Static permittivity, formation energy and electronic permittivity of crystals that contain magnesium

The table below lists static permittivity, formation energy and electronic permittivity for 9 crystals that contain magnesium. All values are calculated, using r2SCAN in the unnamed plane-wave code.

```
crystal     structure  static relative permittivity  formation energy (eV/atom)  electronic relative permittivity
Mg4ClF7            Pm                          4.16                       −3.49                             1.982
Ca5MgSe6           Cm                          6.21                       −1.91                             3.753
MgS            P6_3mc                          6.26                       −1.67                             3.760
MgZnO2          P-4m2                          7.01                       −2.23                             3.443
MgBe4CdTe6         P3                          8.71                       −0.52                             6.628
Mg2SiSnN4        P2_1                          9.26                       −0.90                             4.774
MgGeO3            R-3                         10.21                       −2.34                             3.379
Mg3ZnO4         Pm-3m                         12.33                       −2.61                             3.434
MgPb2Br6        P-31m                         16.54                       −1.34                             4.396
```

- Electronic permittivity and formation energy tend to go together. Where the electronic permittivity is higher, the formation energy is usually higher too.
- MgGeO3 and Mg3ZnO4 are a counterexample. With 3.434 against 3.379, Mg3ZnO4 has the higher electronic permittivity. But its formation energy is lower: −2.61 eV/atom, against −2.34 eV/atom for MgGeO3.
- Of all these crystals, MgBe4CdTe6 has the highest formation energy and Mg4ClF7 the lowest. The values are −0.52 eV/atom and −3.49 eV/atom.